## Calculated Debye temperature and maximum zone-centre phonon frequency without LO shift of crystals with the rutile structure

Calculations with PBEsol in GPAW 26.7.0 gave the Debye temperature and maximum zone-centre phonon frequency without LO shift shown here. The set covers 7 crystals with the rutile structure.

```json
[
  {"crystal": "GeO2", "elastic Debye temperature (K)": 732.26, "max. phonon at Γ, no LO shift (cm⁻¹)": 834},
  {"crystal": "MnF2", "elastic Debye temperature (K)": 373.21, "max. phonon at Γ, no LO shift (cm⁻¹)": 464},
  {"crystal": "SnO2", "elastic Debye temperature (K)": 521.94, "max. phonon at Γ, no LO shift (cm⁻¹)": 737},
  {"crystal": "NiF2", "elastic Debye temperature (K)": 431.23, "max. phonon at Γ, no LO shift (cm⁻¹)": 494},
  {"crystal": "FeF2", "elastic Debye temperature (K)": 406.72, "max. phonon at Γ, no LO shift (cm⁻¹)": 482},
  {"crystal": "SiO2", "elastic Debye temperature (K)": 1156.68, "max. phonon at Γ, no LO shift (cm⁻¹)": 924},
  {"crystal": "CoF2", "elastic Debye temperature (K)": 324.20, "max. phonon at Γ, no LO shift (cm⁻¹)": 476}
]
```

A higher Debye temperature usually goes with a higher maximum zone-centre phonon frequency without LO shift in this table. MnF2 goes against this. Its Debye temperature is higher than that of CoF2 (373.21 K against 324.20 K). Yet its maximum zone-centre phonon frequency without LO shift is lower (464 cm⁻¹ against 476 cm⁻¹). Split the table by whether the crystals contain oxygen. The 3 that do have a mean maximum zone-centre phonon frequency without LO shift of 832 cm⁻¹. The others have 479 cm⁻¹.